Below are 6 crystals of space group P3m1 that contain iodine. For each, the maximum zone-centre phonon frequency without LO shift and lattice parameter a are given. The values come from MACE-MPA-0+D3(BJ) calculations in MACE 0.3.16.

```
crystal  max. phonon at Γ, no LO shift (cm⁻¹)   a (Å)
Zn2AsI                                  238.3  4.1918
Li4I3Cl                                 410.9  4.4151
In4I3Cl                                 155.2  4.3069
CuSbPI                                  218.1  3.8281
Zn2SbI                                  211.6  4.4211
Zn2PI                                   342.1  4.0495
```

Zn2SbI has the largest lattice parameter a in the table, 4.4211 Å. CuSbPI has the smallest lattice parameter a, 3.8281 Å. Sorting by maximum zone-centre phonon frequency without LO shift gives no clear order in the lattice parameter a.